## The density of states near the Fermi level and work function of films that contain nitrogen from calculation

Calculations with revPBE in GPAW 26.7.0 gave the density of states near the Fermi level and work function for 8 films that contain nitrogen, which are tabulated below. The geometries were taken from an earlier relaxation with PBE.

```
crystal,crystal structure,film,DOS within 0.2 eV of the Fermi level (states/eV per atom),work function (eV)
FeN(110),–,"9 Å, Fe at the surface",0.66,4.9
Ti2NbN3(001),I4/mmm,12.9 Å,0.48,3.0
TiN(110),–,"9 Å, Ti at the surface",0.40,2.9
Ti2TaN3(110),–,"9 Å, Ta at the surface",0.45,4.0
AlFe2N3(110),–,"9 Å, Al at the surface",0.40,4.3
Fe2NiN3(110),–,"9 Å, Ni at the surface",0.70,4.7
MnFe2N3(110),–,"9 Å, Mn at the surface",0.52,5.0
Ga2SbN(110),–,"9 Å, N at the surface",0.66,4.6
```

The density of states near the Fermi level tended to rise with the work function. One deviation concerned AlFe2N3(110) and Ti2NbN3(001). Although AlFe2N3(110) had the larger work function, with 4.3 eV against 3.0 eV, its density of states near the Fermi level (0.40 states/eV per atom) was lower than that of Ti2NbN3(001) (0.48 states/eV per atom).

The extremes of the work function were 5.0 eV for MnFe2N3(110) and 2.9 eV for TiN(110). The mean work function was 3.3 eV among the 3 crystals that contain titanium and 4.7 eV among the others.